We used CP2K 2026.2 with rev-vdW-DF2 to calculate the effective electron mass and mean nearest-neighbour distance of 7 crystals that contain zinc. The table shows the values.

| crystal | electron mass (mₑ) | mean nearest-neighbour distance (Å) |
|---|---|---|
| Sr2ZnP2 (I4/mmm) | 0.4 | 2.545 |
| Mg3ZnSe4 (P-43m) | 0.2 | 2.541 |
| CaZn2P2 (P-3m1) | 0.3 | 2.539 |
| MgZn3Se4 (P-43m) | 0.1 | 2.502 |
| Zn3TeSeS (Imm2) | 0.1 | 2.467 |
| ZnAl2Se4 (I-4) | 0.2 | 2.433 |
| LiZnPTeSe3 (P1) | 0.8 | 2.369 |

For the 3 crystals that contain phosphorus, the mean effective electron mass is 0.5 mₑ, against 0.2 mₑ for the rest. No clear relation between the mean nearest-neighbour distance and the effective electron mass is apparent in these data.